**Calculated Debye temperature, electronic permittivity, formation energy and birefringence of crystals that contain magnesium**

Listed below are 6 crystals that contain magnesium with their Debye temperature, electronic permittivity, formation energy and birefringence, calculated in VASP 6.6.1 at the PBEsol level.

| crystal | elastic Debye temperature (K) | electronic relative permittivity | formation energy (eV/atom) | birefringence, extraordinary less ordinary index |
|---|---|---|---|---|
| LiMg2AlSe4 (I-42m) | 248.63 | 4.88 | -1.135 | 0.027 |
| MgZn3Se4 (P-43m) | 261.03 | 6.65 | -0.791 | 0.000 |
| MgZnIn4O8 (F-43m) | 439.33 | 4.38 | -1.787 | 0.000 |
| MgSnO3 (cubic perovskite) | 547.56 | 4.23 | -1.573 | 0.000 |
| Mg6TeSeO12 (R-3) | 632.72 | 3.41 | -2.143 | -0.011 |
| MgGeO3 (R-3) | 697.04 | 3.61 | -2.269 | -0.093 |

- Of all entries, MgZn3Se4 has the highest formation energy (-0.791 eV/atom) and MgGeO3 the lowest formation energy (-2.269 eV/atom).
- The electronic permittivity and the formation energy tend to rise together: where the electronic permittivity is higher, the formation energy is mostly higher as well.
- The tendency does not hold for MgZnIn4O8 compared with MgSnO3. Although the electronic permittivity of MgZnIn4O8 is higher, at 4.38 against 4.23, its formation energy of -1.787 eV/atom is lower than the -1.573 eV/atom of MgSnO3.